## Computed density and lattice parameter a for crystals of space group Fm-3m that contain oxygen

The table below lists the density and lattice parameter a of 8 crystals of space group Fm-3m that contain oxygen, calculated with CHGNet 0.3.0 in the chgnet package.

```
crystal    density (g/cm³)    a (Å)
BaSrTi2O6            5.447   7.9797
MgGe2TeO6            5.459   7.8209
Ba2YNbO6             5.836   8.5669
Zr3PbO4F6            6.407  11.0958
Ba2SnPbO6            7.371   8.5622
La2HfCoO6            7.663   8.0915
MgPb2TeO6            8.357   8.0744
TiSnPb2O6            8.463   8.0995
```

Of the crystals listed, TiSnPb2O6 has the highest density, at 8.463 g/cm³, and BaSrTi2O6 has the lowest, at 5.447 g/cm³. For the crystals listed, the lattice parameter a varies without any clear dependence on the density. Averaged over the 4 crystals that contain lead, the density is 7.649 g/cm³. The remaining crystals give a mean of 6.101 g/cm³.